For each of 19 films that contain gallium, the file records the work function and surface energy as calculated with PBEsol using VASP.

| crystal | crystal structure | film | work function (eV) | surface energy (J/m²) |
|---|---|---|---|---|
| GaBi(001) | P4/nmm | 18.8 Å | 4.38 | 0.284 |
| GaSn2Pb2(100) | P2/c | 6.1 Å | 3.68 | 0.394 |
| Ga5Sb4As(010) | Cm | 6.4 Å | 4.72 | 0.590 |
| Ga2SbAs(11-20) | R3m | 6.3 Å | 4.78 | 0.605 |
| Ga4Pt(110) | Ccce | 5.0 Å | 4.40 | 0.719 |
| Al2Ga(100) | C2/m | 14.0 Å | 4.18 | 0.744 |
| Ga2Au(111) | antifluorite | 7.0 Å | 4.22 | 0.771 |
| AlGa(010) | Cm | 7.4 Å | 4.18 | 0.854 |
| LiGaAg2(110) | Heusler | 4.4 Å | 3.78 | 0.866 |
| Al2GaCu2(11-20) | P3m1 | 8.2 Å | 4.52 | 1.029 |
| AlGaAu(11-20) | R-3m | 6.4 Å | 4.58 | 1.092 |
| SrAlGa(11-20) | P-6m2 | 10.9 Å | 3.72 | 1.103 |
| LuGa3(111) | Cu3Au type | 4.8 Å | 3.58 | 1.152 |
| YGa3(0001) | P6_3/mmc | 9.0 Å | 3.69 | 1.176 |
| Li2Ga(010) | Cmcm | 18.7 Å | 3.67 | 1.306 |
| V2Ga5(100) | P4/mbm | 13.3 Å | 4.38 | 1.827 |
| TiGaNiRu(110) | P4mm | 6.5 Å | 4.68 | 1.875 |
| GaFe3(110) | Fm-3m | 4.0 Å | 4.64 | 2.191 |
| HfGaCo(10-10) | P-62m | 6.0 Å | 3.87 | 2.463 |

At 4.78 eV, the work function of Ga2SbAs(11-20) is the largest in the table, whereas that of LuGa3(111), at 3.58 eV, is the smallest. There is no discernible trend connecting surface energy with work function in this set.